## Calculated mean nearest-neighbour distance and surface energy of films that contain copper

We calculated the mean nearest-neighbour distance and surface energy of 9 films that contain copper with PET-OMat-S, using UPET, and the results are listed below.

| crystal | crystal structure | film | mean nearest-neighbour distance (Å) | surface energy (J/m²) |
|---|---|---|---|---|
| CuSn4(110) | Ccce | 5.7 Å | 2.6897 | 0.3 |
| La2InCu2(101) | P4/mbm | 5.3 Å | 2.7405 | 0.9 |
| Al2Cu(10-10) | P-3m1 | 14.7 Å | 2.5086 | 1.0 |
| AlCu(001) | Pmmn | 20.7 Å | 2.5592 | 1.3 |
| Al2Cu2Pt(001) | C2/m | 4.5 Å | 2.4953 | 1.5 |
| Cu4Pd(010) | I4/m | 5.5 Å | 2.5478 | 1.6 |
| AlCu3Pt4(100) | I4/mmm | 3.9 Å | 2.5595 | 1.7 |
| FeCu4(10-11) | R-3m | 4.4 Å | 2.4370 | 1.7 |
| CoCu(001) | P2/m | 6.1 Å | 2.4449 | 1.8 |

Crystals with a higher surface energy tend to have a smaller mean nearest-neighbour distance, though not in every case. The tendency does not hold for AlCu3Pt4(100) and Al2Cu(10-10). The surface energy of AlCu3Pt4(100) is 1.7 J/m² and that of Al2Cu(10-10) is 1.0 J/m², but the mean nearest-neighbour distance of AlCu3Pt4(100) (2.5595 Å) is larger than that of Al2Cu(10-10) (2.5086 Å).